Band gaps for crystals that contain strontium

This table holds band gaps of 8 crystals that contain strontium. None of it is measured. I calculated everything with r2SCAN in VASP. Structural relaxation was done separately, with PBE. Unlike the other columns, the mean atomic mass needs no calculation. The formula gives it.

| crystal | mean atomic mass (u) | band gap (eV) |
|---|---|---|
| BaSrZrHfO6 (Pmmm) | 59 | 3.9 |
| Cs2SrPbCl6 (P4/mmm) | 77 | 3.2 |
| Sr2ZrTiO6 (Pmm2) | 41 | 2.9 |
| SrCa2MgSi2 (Pmn2_1) | 41 | 0.2 |
| SrGaNO2 (P4/mmm) | 41 | 0.0 |
| Sr3Hg (Fm-3m) | 116 | 0.0 |
| SrNiSO (Pmmm) | 49 | 0.0 |
| Sr2TiRuO6 (I4/m) | 42 | 0.0 |

The band gap does not track the mean atomic mass here, as far as I can see.